**Mean nearest-neighbour distance, Debye temperature and elastic constant C12 of crystals that contain barium**

The table lists 7 crystals that contain barium. For each one it gives the mean nearest-neighbour distance, Debye temperature and elastic constant C12. All values were calculated with PBEsol in the unnamed code.

\begin{tabular}{lrrr}
\hline
crystal & mean nearest-neighbour distance (Å) & elastic Debye temperature (K) & C12 (GPa) \\
\hline
BaAlSi (P-6m2) & 2.830 & 345 & 35 \\
BaPd5 (P6/mmm) & 2.760 & 281 & 86 \\
KBaTa2O6 (Fm-3m) & 2.181 & 531 & 95 \\
Ba2HfTiO6 (P4/mmm) & 2.165 & 537 & 107 \\
KBaTi2O6 (Fm-3m) & 2.135 & 641 & 95 \\
BaNaTi2O6 (P4/mmm) & 2.120 & 652 & 118 \\
BaCaTi2O6 (Fm-3m) & 2.117 & 684 & 108 \\
\hline
\end{tabular}

Compare the mean nearest-neighbour distance and elastic constant C12 columns. Mostly, where the mean nearest-neighbour distance is larger, the elastic constant C12 is lower. Compare Ba2HfTiO6 (mean nearest-neighbour distance 2.165 Å, elastic constant C12 107 GPa) with KBaTi2O6 (mean nearest-neighbour distance 2.135 Å, elastic constant C12 95 GPa). Ba2HfTiO6 has the larger mean nearest-neighbour distance, yet the higher elastic constant C12. Of the crystals listed, 4 contain titanium. Their elastic constant C12 averages 107 GPa, against 72 GPa for the others.